Computed Poisson's ratio, shear modulus and elastic constant C13 of crystals of three elements

Calculated Poisson's ratio, shear modulus and elastic constant C13 are given here for 12 crystals of three elements. The method is SevenNet-0, and the program is SevenNet. No calculation enters the mean atomic mass. It is fixed by the composition.

| crystal | Poisson's ratio | mean atomic mass (u) | shear modulus (GPa) | C13 (GPa) |
|---|---|---|---|---|
| CdGeSe2 (P4/mmm) | 0.27 | 85.7 | 32.40 | 25.9 |
| ReMoO6 (P4mm) | 0.28 | 47.3 | 76.51 | 88.7 |
| NaBiTe2 (R-3m) | 0.29 | 121.8 | 13.12 | 19.2 |
| MgGa2Te4 (I-4) | 0.30 | 96.3 | 10.22 | 18.6 |
| NdHS (P4/nmm) | 0.30 | 59.1 | 41.91 | 67.4 |
| In2AsP (P-4m2) | 0.31 | 83.9 | 22.10 | 37.6 |
| Ga2AsP (R3m) | 0.31 | 61.3 | 28.47 | 43.1 |
| YGa4N5 (R-3m) | 0.36 | 43.8 | 71.99 | 145.0 |
| NbNi6Mo (P-6m2) | 0.38 | 67.6 | 56.41 | 155.3 |
| KAlTe2 (P3m1) | 0.40 | 80.3 | 4.10 | 10.3 |
| Hg4TeSe3 (P3m1) | 0.41 | 145.9 | 7.44 | 31.5 |
| InAu2Pd (I-4m2) | 0.45 | 153.8 | 12.93 | 120.9 |

The shear modulus is highest for ReMoO6 (76.51 GPa). It is lowest for KAlTe2 (4.10 GPa). Where the shear modulus is higher, the mean atomic mass is usually lower. The tendency fails for NaBiTe2 and KAlTe2. The shear modulus is 13.12 GPa for NaBiTe2 and 4.10 GPa for KAlTe2. The mean atomic mass is 121.8 u for NaBiTe2 and 80.3 u for KAlTe2, so that of NaBiTe2 is higher. In the table, 4 crystals contain tellurium. Their mean shear modulus is 8.72 GPa, against 42.84 GPa for the rest.